We calculated the mean nearest-neighbour distance and Debye temperature of 8 crystals that contain silver with PBEsol in the unnamed plane-wave code and list the results below.

```
crystal,mean nearest-neighbour distance (Å),elastic Debye temperature (K)
Cs4Ag3AuO4 (Fmm2),2.33,140.74
InAgHg2Te4 (I-42m),2.77,148.04
InAgAu2 (I-4m2),2.89,175.45
AgAuSn (I4/mmm),2.77,179.69
SrAgBiSe3 (P2_1/m),2.83,199.86
Ba2Ag2BiAs (P-3m1),3.00,203.90
TiCuAgRu (P4mm),2.57,357.46
Al2GaAg3O6 (C2/m),1.97,443.59
```

Across the table, the mean nearest-neighbour distance varies without evident dependence on the Debye temperature. Among these crystals, the Debye temperature is highest for Al2GaAg3O6 (443.59 K) and lowest for Cs4Ag3AuO4 (140.74 K). Of the crystals listed, 3 contain gold. Their Debye temperature averages 165.29 K, that of the others 270.57 K.